Table: longitudinal speed of sound, Poisson's ratio, Young's modulus and Debye temperature of crystals that contain carbon

Here are longitudinal speed of sound, Poisson's ratio, Young's modulus and Debye temperature for 17 crystals that contain carbon. None of these are measured. They were calculated with SevenNet-l3i5 in SevenNet.

```
crystal	longitudinal speed of sound (km/s)	Poisson's ratio	Young's modulus (GPa)	elastic Debye temperature (K)
Ta2GeC (P3m1)	3.89	0.4145	69	197
InC (rock salt)	4.44	0.4382	46	206
Nb2GeC (P3m1)	4.75	0.3991	69	254
LuRe2SiC (Cmcm)	4.64	0.3995	128	257
MgZrInC (P-6m2)	4.28	0.3037	72	285
Cr2Mo2C3 (C2/m)	5.54	0.2844	172	455
Hf3CN2 (Immm)	5.61	0.2646	340	460
Hf4TiCN4 (R3m)	5.96	0.2848	330	481
Si8Ge3C5 (Pm)	7.20	0.3190	136	514
HfNbCN (C2)	6.38	0.2769	338	517
Ta3NbC4 (Cmmm)	6.48	0.2855	407	525
HfTiTa4Nb2C8 (P-1)	6.77	0.2613	422	567
Cr2Al2C3 (C2/m)	7.11	0.3071	165	575
Zr2NbCN2 (I4mm)	7.64	0.2924	318	598
NbC (rock salt)	8.26	0.2632	422	688
TiCrC2 (R-3m)	8.66	0.2873	320	748
SiC (R3m)	10.82	0.2466	311	947
```

Compare Poisson's ratio and Young's modulus. In most cases, the crystal with the higher Poisson's ratio has the lower Young's modulus. Ta3NbC4 and SiC are one exception. The Poisson's ratio of Ta3NbC4 is higher (0.2855 against 0.2466). But its Young's modulus is higher (407 GPa against 311 GPa). The Poisson's ratio of Cr2Mo2C3 is 0.2844. For Hf4TiCN4, it is 0.2848, nearly the same. But the Young's modulus values are 172 GPa and 330 GPa. For the 3 crystals that contain germanium, the mean Young's modulus comes to 91 GPa. For all other crystals, it comes to 271 GPa.